**Crystals with the Heusler structure: calculated density and lattice parameter a**

For 9 crystals with the Heusler structure, the table gives the density and lattice parameter a. These values come from calculations with PBE, carried out in CP2K 2026.2. The mean atomic mass is not a calculated result. It follows directly from the formula.

\begin{tabular}{lrrr}
\hline
crystal & density (g/cm³) & mean atomic mass (u) & a (Å) \\
\hline
LiAg2Sb & 7.3 & 86 & 6.78 \\
LiIn2Ru & 8.0 & 84 & 6.56 \\
ScZn2Ru & 7.4 & 69 & 6.30 \\
Al2CuAg & 6.1 & 56 & 6.27 \\
TiRe2Mo & 14.0 & 129 & 6.25 \\
LiGa2Pt & 9.5 & 85 & 6.19 \\
LiPd2Ge & 8.5 & 73 & 6.11 \\
TiNi2Au & 11.0 & 91 & 6.02 \\
Co2PtGe & 12.2 & 96 & 5.95 \\
\hline
\end{tabular}

The largest lattice parameter a in the table belongs to LiAg2Sb, at 6.78 Å, and the smallest to Co2PtGe, at 5.95 Å. There is an inverse tendency here: a higher density usually comes with a smaller lattice parameter a. One exception is LiIn2Ru compared with Al2CuAg. Although the density of LiIn2Ru is higher, at 8.0 g/cm³ against 6.1 g/cm³, its lattice parameter a of 6.56 Å is larger than the 6.27 Å of Al2CuAg. Grouping by whether they contain lithium, we find a mean lattice parameter a of 6.41 Å for the 4 that do and 6.16 Å for those that do not. As a rule, PBE gives volumes a little larger than measurement, so the densities it gives are a little too low.